We ran PBE+D3(BJ) calculations in CP2K for 7 crystals with the zinc-blende structure. The table shows the resulting lattice parameter a, band gap and maximum zone-centre phonon frequency without LO shift.

| crystal | a (Å) | band gap (eV) | max. phonon at Γ, no LO shift (cm⁻¹) |
|---|---|---|---|
| CdSe | 6.1442 | 0.55 | 169 |
| AgSe | 5.8970 | 0.00 | 172 |
| AgTe | 6.2747 | 0.00 | 152 |
| InN | 5.0370 | 0.00 | 451 |
| InAs | 6.1305 | 0.00 | 211 |
| GaSb | 6.1600 | 0.00 | 225 |
| AgS | 5.6317 | 0.00 | 229 |

The largest lattice parameter a in the table belongs to AgTe, at 6.2747 Å. The smallest belongs to InN, at 5.0370 Å. A higher maximum zone-centre phonon frequency without LO shift mostly goes with a smaller lattice parameter a here. GaSb breaks the pattern when set beside AgSe. Its maximum zone-centre phonon frequency without LO shift is higher (225 cm⁻¹ against 172 cm⁻¹). Its lattice parameter a, however, is larger (6.1600 Å against 5.8970 Å). One element moves down its group in AgS 5.6317 Å, AgSe 5.8970 Å, AgTe 6.2747 Å. Each step raises the lattice parameter a.